# Table of Young's modulus, elastic constant C12 and elastic constant C11 for crystals of three elements

Listed are 17 crystals of three elements with their Young's modulus, elastic constant C12 and elastic constant C11, as calculated with PET-OMat-S in UPET.

| crystal | structure | Young's modulus (GPa) | C12 (GPa) | C11 (GPa) |
|---|---|---|---|---|
| Co2NiGe6 | P-3m1 | 101.4 | 102 | 173.9 |
| Ag4Pt3Ir | P-6m2 | 153.9 | 129 | 303.1 |
| NbMoN2 | P4/mmm | 220.1 | 342 | 403.9 |
| Na3SbSe4 | I-43m | 8.0 | 13 | 27.3 |
| MgHgO2 | P3m1 | 80.5 | 71 | 118.2 |
| Fe2Ni2Ru | I4mm | 213.6 | 78 | 321.9 |
| Si3Pb3N8 | R3 | 126.9 | 80 | 183.1 |
| AlCuAg | half-Heusler | 16.7 | 82 | 94.0 |
| YRu3Sn2 | P6/mmm | 153.3 | 103 | 186.0 |
| Al2SbAs | R3m | 80.8 | 35 | 103.7 |
| Mn3Pt2Re3 | P-6m2 | 310.2 | 195 | 397.9 |
| TiGaAu | half-Heusler | 131.8 | 95 | 159.6 |
| MgZrHg6 | P-6m2 | 24.5 | 60 | 64.0 |
| AlNiCu | P3m1 | 138.4 | 99 | 200.2 |
| TiV3W8 | P-4m2 | 196.5 | 141 | 317.8 |
| Ga3In4P7 | R3m | 90.8 | 40 | 116.2 |
| Ti4CN3 | P4/mmm | 427.5 | 171 | 488.4 |

Crystals with a higher elastic constant C12 generally have a higher elastic constant C11. Co2NiGe6 departs from this: its elastic constant C12 is higher than that of Fe2Ni2Ru (102 GPa against 78 GPa), yet its elastic constant C11 is lower (173.9 GPa against 321.9 GPa). The 3 crystals that contain nitrogen have a mean elastic constant C12 of 198 GPa, the others one of 89 GPa. NbMoN2 has the highest elastic constant C12 in the table, at 342 GPa, and Na3SbSe4 the lowest, at 13 GPa.